### Densities of states near the Fermi level calculated for crystals of space group P3m1

For 9 crystals of space group P3m1, we calculated the densities of states near the Fermi level with LDA, using FLEUR MaX-R8.1. The results are collected in the table below. All structures used here were relaxed beforehand with rev-vdW-DF2. The mean atomic mass in the table is not a result of the calculations but follows directly from the formula.

| crystal | mean atomic mass (u) | DOS within 0.2 eV of the Fermi level (states/eV per atom) |
|---|---|---|
| NbWSeS3 | 75.3 | 0.46 |
| GaInSbCl | 85.4 | 0.28 |
| ZrWSnSe6 | 96.4 | 0.24 |
| WPbSe2S2 | 102.2 | 0.61 |
| TiSnTe4 | 112.8 | 0.62 |
| ZrSnTe4 | 120.1 | 0.44 |
| HfMoTe3Se | 122.7 | 0.32 |
| WSnTe3Se | 127.4 | 0.37 |
| HfSnTe4 | 134.6 | 0.40 |

- The density of states near the Fermi level ranges from 0.24 states/eV per atom for ZrWSnSe6 to 0.62 states/eV per atom for TiSnTe4.
- Within this table, the density of states near the Fermi level and the mean atomic mass show no clear relation.
- The density of states near the Fermi level falls steadily through the series TiSnTe4 0.62 states/eV per atom, ZrSnTe4 0.44 states/eV per atom, HfSnTe4 0.40 states/eV per atom, in which one element moves down its group.